## Estimated Vickers hardness and bulk modulus of crystals that contain gallium, calculated values

For 15 crystals that contain gallium, we calculated the estimated Vickers hardness and bulk modulus with PET-OMat-S, using UPET 0.3.1. The results are given below.

| crystal | estimated Vickers hardness (GPa) | bulk modulus (GPa) |
|---|---|---|
| GaB4P5 (Cm) | 16.4 | 128 |
| Ga6AsN5 (Cm) | 11.3 | 129 |
| GaBP2 (P3m1) | 11.2 | 102 |
| Al2GaAsN2 (Imm2) | 11.0 | 123 |
| AlGaIn6N8 (P3m1) | 9.6 | 132 |
| AlGaAsP (I2_12_12_1) | 6.5 | 70 |
| Ga5BAs6 (P3m1) | 6.1 | 66 |
| Al3Ga4As7 (R3m) | 5.9 | 63 |
| Ga5SbAs2P2 (I-4m2) | 5.8 | 60 |
| Ga8Sb7P (P3m1) | 4.4 | 46 |
| AlGa3InSb4As (Cm) | 4.0 | 45 |
| Al3GaInSb5 (Pm) | 3.8 | 44 |
| AlGaInSb3 (Cc) | 3.6 | 43 |
| Ga2InSb3 (I-4m2) | 3.4 | 40 |
| Ga4In3Sb7 (R3m) | 3.2 | 39 |

- AlGaIn6N8 has the highest bulk modulus in the table, and Ga4In3Sb7 has the lowest bulk modulus.
- Crystals with a higher bulk modulus tend to have a higher estimated Vickers hardness as well.
- Compared with GaB4P5, AlGaIn6N8 has a higher bulk modulus (132 GPa against 128 GPa) but a lower estimated Vickers hardness (9.6 GPa against 16.4 GPa), contrary to the trend.
- Separating the 3 crystals that contain nitrogen from the rest gives a mean bulk modulus of 128 GPa for this group and 62 GPa for the remainder.

Calculations of this kind do not show whether all of these crystals can be made, and some exist only on paper.